Defect formation energy and density of states near the Fermi level of point defects in crystals that contain phosphorus

The table lists 7 point defects in crystals that contain phosphorus. For each crystal it gives the defect formation energy and density of states near the Fermi level. All values were calculated with PBEsol in GPAW.

```
crystal   crystal structure                                            defect  defect formation energy (eV)  DOS within 0.4 eV of the Fermi level (states/eV per atom)
CaCuP              P6_3/mmc                      Ca vacancy, cell of 23 atoms                           3.6                                                        0.2
AlB2As2P               P3m1  B-on-Al antisite (site 2 of 2), cell of 48 atoms                           0.2                                                        0.1
CsMn2P2              I4/mmm                       P vacancy, cell of 24 atoms                           3.6                                                        0.7
AlB4P2N3                 Cm         N vacancy (site 2 of 3), cell of 29 atoms                           4.1                                                        0.1
NbSiP                P4/nmm                      Si vacancy, cell of 23 atoms                           1.9                                                        0.3
Au2PbP2                Cmcm                       P vacancy, cell of 29 atoms                           2.2                                                        0.3
ZrTiPTe2                  –         Te-on-P antisite, sheet, cell of 35 atoms                           1.3                                                        0.4
```

The N vacancy in AlB4P2N3 has the highest defect formation energy in the table, at 4.1 eV. The B-on-Al antisite in AlB2As2P has the lowest, at 0.2 eV. In this table, the density of states near the Fermi level and the defect formation energy show no clear relation. Defects are taken as neutral. The reference for exchanged atoms is the pure elements.